## The densities of states near the Fermi level of crystals of space group Amm2 that contain germanium

The 7 crystals of space group Amm2 that contain germanium in the table below are compared by their densities of states near the Fermi level, which were computed with FLEUR at the LDA level. Before these calculations, the structures of the crystals had been relaxed with a different method, PBEsol. The mean atomic mass in the table is not a result of the calculations, since it follows directly from the chemical formula.

```
crystal    mean atomic mass (u)  DOS within 0.2 eV of the Fermi level (states/eV per atom)
TaWSi3Ge                  86.95                                                      0.248
WMoSi3Ge                  72.78                                                      0.111
TaMoSi3Ge                 72.30                                                      0.271
NbWSi3Ge                  72.27                                                      0.267
ZrWSi3Ge                  71.99                                                      0.351
VWSi3Ge                   65.28                                                      0.340
ZrMoSi3Ge                 57.34                                                      0.403
```

The mean atomic mass and the density of states near the Fermi level appear to be inversely linked, since a higher mean atomic mass generally comes with a lower density of states near the Fermi level in this set. An example that breaks the trend is TaWSi3Ge, whose mean atomic mass of 86.95 u is higher than the 72.78 u of WMoSi3Ge, but whose density of states near the Fermi level of 0.248 states/eV per atom is higher than the 0.111 states/eV per atom of WMoSi3Ge. When only one element is changed down a group, as in VWSi3Ge 0.340 states/eV per atom, NbWSi3Ge 0.267 states/eV per atom, TaWSi3Ge 0.248 states/eV per atom, the density of states near the Fermi level goes down at every step.